### Crystals that contain arsenic: band gap, effective hole mass and mean nearest-neighbour distance

Each row of the table is one of 8 crystals that contain arsenic. The columns give the band gap, effective hole mass and mean nearest-neighbour distance. All entries were obtained with PBEsol in VASP.

| crystal | structure | band gap (eV) | hole mass (mₑ) | mean nearest-neighbour distance (Å) |
|---|---|---|---|---|
| LiIn3As2Se2 | P-4m2 | 0.30 | 0.1 | 2.585 |
| Al3Ga3InAs7 | Cm | 0.78 | 0.1 | 2.464 |
| Al10Sb3As2P5 | Pm | 0.56 | 0.3 | 2.427 |
| Al2Ga2As3P | P-4m2 | 1.11 | 0.2 | 2.426 |
| Al3As2P | P6_3mc | 1.53 | 0.3 | 2.414 |
| Al2Ga2SbAsP2 | P-4 | 0.92 | 0.2 | 2.413 |
| AlB2As3 | I-4m2 | 0.46 | 0.2 | 2.163 |
| NbAsO4 | Cmmm | 0.33 | 1.6 | 2.000 |

Sorted by band gap, the table starts with LiIn3As2Se2 at 0.30 eV. It ends with Al3As2P at 1.53 eV. In this table, the effective hole mass does not follow the band gap in any clear way. The mean band gap is 1.03 eV for the 4 crystals that contain phosphorus. For the rest it is 0.47 eV.